Density of states near the Fermi level and degree of spin polarisation near the Fermi level for a set of crystals that contain nickel

Each of the 12 crystals that contain nickel below was calculated with r2SCAN in the unnamed plane-wave code, and the table gives the resulting density of states near the Fermi level and degree of spin polarisation near the Fermi level. The crystal structures were relaxed beforehand with PBEsol, a different method from the one used for these values.

```
crystal            DOS within 0.2 eV of the Fermi level (states/eV per atom)  degree of spin polarisation (%)
Ni6PdPt (Pmm2)                                                          1.35                            79.25
CoNi2Pd2 (R3m)                                                          1.12                            74.36
Co3Ni3Pd4 (Cm)                                                          1.01                            73.00
FeNi (R-3m)                                                             0.83                            67.30
Fe2Ni2Pt (R-3m)                                                         0.81                            64.85
Fe3CoNi3 (Imm2)                                                         0.75                            64.97
FeCo2Ni (P4/mmm)                                                        0.70                            60.41
Fe2Ni2N (P4/mmm)                                                        0.62                            63.04
MnFeCo2Ni4 (Pmm2)                                                       0.61                            53.48
Y2CoNiO6 (P-6m2)                                                        0.58                            80.27
FeNi (C2)                                                               0.49                            47.25
MnFeNi5Pt (Immm)                                                        0.46                            35.72
```

No crystal here has a degree of spin polarisation near the Fermi level above that of Y2CoNiO6, which is 80.27 %, and none has one below that of MnFeNi5Pt, which is 35.72 %. As a tendency, the crystals with the higher degrees of spin polarisation near the Fermi level are also those with the higher densities of states near the Fermi level, with some exceptions. Compare Y2CoNiO6 and Fe2Ni2Pt: the degree of spin polarisation near the Fermi level is 80.27 % for Y2CoNiO6 and 64.85 % for Fe2Ni2Pt, while the density of states near the Fermi level is 0.58 states/eV per atom and 0.81 states/eV per atom. So here the higher degree of spin polarisation near the Fermi level goes with the lower density of states near the Fermi level. The mean degree of spin polarisation near the Fermi level is 57.13 % for the 8 crystals that contain iron and 76.72 % for those that do not.